The table gives calculated values for 6 sheets that contain tellurium. It shows the minimum direct gap and effective hole mass. We used r2SCAN in VASP for all of them. The relaxation of the structures was done beforehand, with r2SCAN+rVV10.

\begin{tabular}{lrrr}
\hline
crystal & form & minimum direct gap (eV) & hole mass (mₑ) \\
\hline
SnBiSbTe4 & 2 layers & 0.6 & 0.3 \\
GeSnSb4Te8 & single layer & 0.8 & 0.4 \\
Ge2Sb4Te5Se3 & single layer & 0.9 & 0.4 \\
WMoTe4 & single layer & 1.2 & 0.5 \\
MoTe4Br & single layer & 1.3 & 0.7 \\
MoTeSe & single layer & 1.4 & 0.8 \\
\hline
\end{tabular}

Of all the crystals, MoTeSe has the largest effective hole mass (0.8 mₑ). SnBiSbTe4 has the smallest effective hole mass (0.3 mₑ). There is a trend in the table. Crystals with a larger effective hole mass tend to have a larger minimum direct gap. The 3 crystals that contain molybdenum have a mean effective hole mass of 0.7 mₑ. For the rest, the mean is 0.4 mₑ.